For 7 zinc-doped crystals, the density of states near the Fermi level, distance to the site's neighbours and change in volume per atom were calculated in the unnamed code with r2SCAN. The results are tabulated here.

```
crystal,crystal structure,defect,DOS within 0.4 eV of the Fermi level (states/eV per atom),mean distance to neighbours (Å),change in volume (%)
Ga2In2AsN3,R3m,"Zn-doped, cell of 32 atoms",0.06,2.084,-2.2
WSi2,I4/mmm,"Zn-doped, cell of 48 atoms",0.18,2.630,0.2
Al3Pt2,P-3m1,"Zn-doped, cell of 45 atoms",0.19,2.803,0.0
NiSi2,fluorite,"Zn-doped, cell of 24 atoms",0.30,2.447,3.5
Ta2GaC,P6_3/mmc,"Zn-doped, cell of 32 atoms",0.33,2.959,0.0
MoN,P6_3/mmc,"Zn-doped, cell of 32 atoms",0.35,2.251,0.1
Pt5Rh3,I4/mmm,"Zn-doped, cell of 32 atoms",1.42,2.716,-0.4
```

Zn-doped NiSi2 has the largest change in volume per atom in the table (3.5 %), and Zn-doped Ga2In2AsN3 has the smallest change in volume per atom (-2.2 %). The density of states near the Fermi level and the change in volume per atom show no consistent connection here.